Calculations with PBEsol in GPAW 26.7.0 yielded the density, maximum zone-centre phonon frequency without LO shift and mean nearest-neighbour distance of 12 crystals that contain selenium, which are listed below. Some of the crystals considered here exist only on paper, and calculations of this type cannot show whether all of them can be made.

```
crystal	structure	density (g/cm³)	max. phonon at Γ, no LO shift (cm⁻¹)	mean nearest-neighbour distance (Å)
Pb2SeS	Pmm2	8.085	91.5	2.990
Cd2HgTe2Se	P3m1	6.544	165.7	2.729
GaIn3Se4	Cmmm	6.466	147.6	2.855
Pb4TeSeS2	P3m1	6.426	194.8	2.846
Cu2ZnSnSe4	I-42m	5.727	223.5	2.422
Zn2TeSe	P-4m2	5.609	197.0	2.503
BeCd2Se3	I-4m2	5.449	473.8	2.452
Rb2ScInSe4	I-42m	4.589	270.1	2.796
LiInSe2	P3m1	4.515	404.8	2.516
Sr4SeS3	Pm-3m	3.964	200.7	3.019
CaAl2Se4	I-4	3.846	385.2	2.473
Mg3TeSeS	Imm2	3.194	328.3	2.559
```

Crystals with a higher maximum zone-centre phonon frequency without LO shift tend to have a lower density. One departure from the trend involves BeCd2Se3 and Sr4SeS3: BeCd2Se3 has the higher maximum zone-centre phonon frequency without LO shift of the two (473.8 cm⁻¹ versus 200.7 cm⁻¹) but the higher density (5.449 g/cm³ versus 3.964 g/cm³). The density ranges from 3.194 g/cm³ for Mg3TeSeS to 8.085 g/cm³ for Pb2SeS.